Listed below are 13 point defects in crystals that contain tin together with their maximum shift of a host atom and outward shift of the neighbours, as calculated with LDA using VASP 6.6.1.

| crystal | crystal structure | defect | max. shift of a host atom (Å) | mean outward shift of neighbours (Å) |
|---|---|---|---|---|
| ZrHfNi2Sn2 | R3m | Ni vacancy (next to 1 Hf, 4 Sn and 3 Zr), cell of 23 atoms | 0.09 | -0.044 |
| Ta3Sn | Pm-3n | Ta-on-Sn antisite, cell of 32 atoms | 0.03 | -0.032 |
| Sn4SeS7 | R3m | Sn vacancy (next to 6 S), cell of 23 atoms | 0.11 | -0.022 |
| Si5Ge5Sn2 | Pm | Ge vacancy (site 3 of 5), cell of 23 atoms | 0.31 | -0.273 |
| HfGeSn2O8 | Cmm2 | Hf-on-Sn antisite (site 2 of 2), cell of 24 atoms | 0.01 | 0.002 |
| SiGe2Sn | P3m1 | Ge-on-Sn antisite (site 2 of 3), cell of 36 atoms | 0.16 | -0.139 |
| Si4Ge3Sn | Pmm2 | Si vacancy (site 3 of 4), cell of 31 atoms | 0.44 | -0.294 |
| Si5Sn | P-1 | Si vacancy (site 5 of 5), cell of 23 atoms | 2.19 | -0.584 |
| GeSnO4 | Cmmm | Sn vacancy, cell of 23 atoms | 0.17 | 0.035 |
| Sn4Se3S5 | R3m | Se-on-S antisite (site 2 of 3), cell of 24 atoms | 0.01 | 0.008 |
| Mg3Sn | Cu3Au type | Mg-on-Sn antisite, cell of 32 atoms | 0.02 | 0.015 |
| SnPb2Se3 | P2/m | Se vacancy (site 4 of 4), cell of 23 atoms | 0.12 | -0.074 |
| Hf3SnO8 | P3m1 | Sn-on-Hf antisite (site 3 of 3), cell of 36 atoms | 0.02 | -0.004 |

Crystals with a larger outward shift of the neighbours tend to have a smaller maximum shift of a host atom. The trend does not hold for the Sn vacancy in GeSnO4 and the Ta-on-Sn antisite in Ta3Sn. Although the outward shift of the neighbours of the Sn vacancy in GeSnO4 is larger, at 0.035 Å compared with -0.032 Å, its maximum shift of a host atom is larger: 0.17 Å against 0.03 Å. The 4 crystals that contain silicon have a mean maximum shift of a host atom of 0.78 Å, while the others average 0.06 Å.